For this part of the report, 15 crystals of space group Cm that contain nitrogen were calculated with PBE in GPAW 26.7.0, and their band gaps are given in the table. No calculation was needed for the mean atomic mass, as it was obtained from the formula of each crystal.

```
crystal     band gap (eV)  mean atomic mass (u)
In3AsPN             0.000                 77.39
TiTaWN3             0.000                 75.78
TaNbCN              0.000                 74.97
W3Mo5N8             0.000                 71.46
Zr2Hf3TiN6          0.000                 70.82
ZrTaNbN3            0.000                 67.85
YSc2In2N5           1.254                 47.85
AlGaIn2N4           0.763                 47.80
AlIn2BN4            0.845                 40.43
Al2Ga3SbN6          0.301                 39.08
YAlN2               1.764                 35.98
B2SbN3              0.663                 30.90
YAl2N3              2.364                 30.82
B6SbN5              0.000                 21.39
Al3BN4              3.829                 18.47
```

When the crystals were compared, those with a higher mean atomic mass mostly had a smaller band gap. An exception to this was YSc2In2N5: its mean atomic mass (47.85 u) was higher than that of B6SbN5 (21.39 u), but its band gap (1.254 eV) was larger than that of B6SbN5 (0.000 eV). Splitting the table into the 6 crystals that contain aluminium and the rest gave a mean band gap of 1.644 eV for the first group and 0.213 eV for the second.